### Calculated maximum shift of a host atom and outward shift of the neighbours for point defects in crystals that contain arsenic

This table lists maximum shift of a host atom and outward shift of the neighbours for 10 point defects in crystals that contain arsenic, all calculated with r2SCAN in VASP.

```json
[
  {"crystal": "In2BAsP2", "crystal structure": "I-4m2", "defect": "As-on-B antisite, cell of 30 atoms", "max. shift of a host atom (Å)": 0.475, "mean outward shift of neighbours (Å)": 0.46},
  {"crystal": "AlInSbAs", "crystal structure": "R3m", "defect": "In vacancy (next to 1 As and 3 Sb), cell of 31 atoms", "max. shift of a host atom (Å)": 0.473, "mean outward shift of neighbours (Å)": -0.42},
  {"crystal": "Al6As3PN2", "crystal structure": "P31m", "defect": "Al-on-As antisite, cell of 36 atoms", "max. shift of a host atom (Å)": 0.405, "mean outward shift of neighbours (Å)": 0.03},
  {"crystal": "Al3AsPN", "crystal structure": "Imm2", "defect": "Al-on-P antisite, cell of 30 atoms", "max. shift of a host atom (Å)": 0.286, "mean outward shift of neighbours (Å)": 0.16},
  {"crystal": "In3AsP2", "crystal structure": "Pmm2", "defect": "P vacancy (site 1 of 3), cell of 23 atoms", "max. shift of a host atom (Å)": 0.257, "mean outward shift of neighbours (Å)": -0.23},
  {"crystal": "Al3Ga5As8", "crystal structure": "P3m1", "defect": "Ga vacancy (site 4 of 5), cell of 47 atoms", "max. shift of a host atom (Å)": 0.200, "mean outward shift of neighbours (Å)": -0.17},
  {"crystal": "Al8As5P3", "crystal structure": "Pm", "defect": "Al-on-As antisite (site 3 of 5), cell of 32 atoms", "max. shift of a host atom (Å)": 0.129, "mean outward shift of neighbours (Å)": 0.10},
  {"crystal": "AlIn2AsP2", "crystal structure": "P3m1", "defect": "P-on-In antisite (next to 3 As and 1 P), cell of 24 atoms", "max. shift of a host atom (Å)": 0.105, "mean outward shift of neighbours (Å)": -0.05},
  {"crystal": "Ga4As3P", "crystal structure": "Amm2", "defect": "P-on-Ga antisite (next to 2 As and 2 P), cell of 32 atoms", "max. shift of a host atom (Å)": 0.088, "mean outward shift of neighbours (Å)": 0.06},
  {"crystal": "In6As5P", "crystal structure": "Cm", "defect": "P-on-As antisite (site 1 of 5), cell of 24 atoms", "max. shift of a host atom (Å)": 0.071, "mean outward shift of neighbours (Å)": -0.06}
]
```

The range of outward shift of the neighbours runs from -0.42 Å for the In vacancy in AlInSbAs up to 0.46 Å for the As-on-B antisite in In2BAsP2. There's no obvious trend connecting maximum shift of a host atom with outward shift of the neighbours in these data. With maximum shift of a host atom at 0.475 Å and 0.473 Å, the As-on-B antisite in In2BAsP2 and the In vacancy in AlInSbAs are practically twins there, but not in outward shift of the neighbours, where they have 0.46 Å and -0.42 Å.